**Computed density and band gap for a set of crystals that contain indium**

This table gives density and band gap for 14 crystals that contain indium. The values are not measured. They were calculated with r2SCAN, using VASP. The mean atomic mass in the table is not a result of the calculations. It follows directly from the chemical formula. This type of calculation does not establish that all of these crystals can be made, and some of them have never existed outside calculations.

| crystal | density (g/cm³) | mean atomic mass (u) | band gap (eV) |
|---|---|---|---|
| La2In8Ir (P4/mmm) | 8.29 | 126.24 | 0.000 |
| InPbSe2 (P4/mmm) | 7.23 | 119.99 | 0.000 |
| La2InCu2 (P4/mbm) | 7.11 | 103.95 | 0.000 |
| InTe (Pnnm) | 6.68 | 121.21 | 0.000 |
| AlIn5N6 (Cm) | 6.46 | 57.09 | 0.334 |
| In5CuSe8 (F-43m) | 5.89 | 90.67 | 0.000 |
| Al2GaIn5Te8 (C2) | 5.54 | 107.41 | 0.517 |
| V2GaInO8 (P2) | 5.53 | 34.53 | 1.915 |
| Al2In5As5P2 (R3m) | 4.85 | 76.04 | 0.694 |
| Al3GaIn2Sb3As3 (Cm) | 4.84 | 80.86 | 0.234 |
| Al3GaIn2Sb2As4 (Cm) | 4.79 | 76.96 | 0.979 |
| InPO4 (P3_121) | 4.22 | 34.96 | 3.828 |
| Na5In3O4 (Pmm2) | 4.07 | 43.62 | 0.000 |
| GaInCdS4 (Ama2) | 4.07 | 60.74 | 1.683 |

In general, the mean atomic mass is lower where the band gap is larger, although there are exceptions. Compare Al2GaIn5Te8 and Na5In3O4. Al2GaIn5Te8 has the larger band gap, 0.517 eV against 0.000 eV. Its mean atomic mass, however, is higher: 107.41 u against 43.62 u.